# Formation energy and effective electron mass of crystals of space group P2_1/c

Calculated data: formation energy and effective electron mass of 10 crystals of space group P2_1/c. Method: PBEsol. Program: Quantum ESPRESSO 7.5. Unlike the other columns, the mean atomic mass is derived from the formula.

| crystal | mean atomic mass (u) | formation energy (eV/atom) | electron mass (mₑ) |
|---|---|---|---|
| CaLa2HfO6 | 59.2 | -3.50 | 1.9 |
| Sc2ZrPbO6 | 48.4 | -2.88 | 0.6 |
| SiGeO4 | 27.5 | -2.26 | 0.4 |
| LiAgCO3 | 29.1 | -1.34 | 1.1 |
| RbTlBr4 | 101.6 | -1.04 | 0.4 |
| RbAuCl4 | 70.7 | -0.99 | 1.0 |
| NaAuCl4 | 60.3 | -0.87 | 0.7 |
| FeAsS | 54.3 | -0.59 | 2.8 |
| HgPtO2 | 106.9 | -0.41 | 1.3 |
| PbPTe3 | 124.2 | -0.07 | 0.3 |

No clear trend connects effective electron mass with mean atomic mass for these crystals. The effective electron mass of FeAsS is 2.8 mₑ, the largest here. The effective electron mass of PbPTe3 is 0.3 mₑ, the smallest here. Not every crystal here is known to be makeable. Some are only hypothetical.